This table gives calculated formation energy and mean nearest-neighbour distance for 10 crystals of space group P-3m1. The calculations used PBEsol and were run in VASP. The mean atomic mass is set by the formula alone, not by the calculations.

| crystal | mean atomic mass (u) | formation energy (eV/atom) | mean nearest-neighbour distance (Å) |
|---|---|---|---|
| InAu3Bi4 | 192.71 | -0.023 | 2.89 |
| Rb2PtGe2 | 102.26 | -0.002 | 2.75 |
| Mn3Zn2Au | 82.09 | 0.134 | 2.59 |
| CoNiTe2 | 93.21 | -0.186 | 2.58 |
| TaNbP2 | 83.95 | -0.774 | 2.51 |
| ScAl2Ni3 | 45.83 | -0.632 | 2.49 |
| Ag8O3F | 77.50 | -0.189 | 2.30 |
| Ti3Al2W3C4 | 66.43 | -0.540 | 2.21 |
| Zr2HfO6 | 50.77 | -3.555 | 2.18 |
| YScMn2O6 | 33.97 | -2.672 | 1.96 |

By formation energy, Mn3Zn2Au comes out on top with 0.134 eV/atom and Zr2HfO6 at the bottom with -3.555 eV/atom. Crystals with a higher formation energy tend to have a larger mean nearest-neighbour distance as well.

The tendency does not hold for Mn3Zn2Au and InAu3Bi4. With 0.134 eV/atom, Mn3Zn2Au has a higher formation energy than InAu3Bi4 (-0.023 eV/atom), while its mean nearest-neighbour distance, 2.59 Å, is smaller than that of InAu3Bi4 (2.89 Å). The 3 crystals that contain oxygen have a mean formation energy of -2.139 eV/atom, the rest one of -0.289 eV/atom.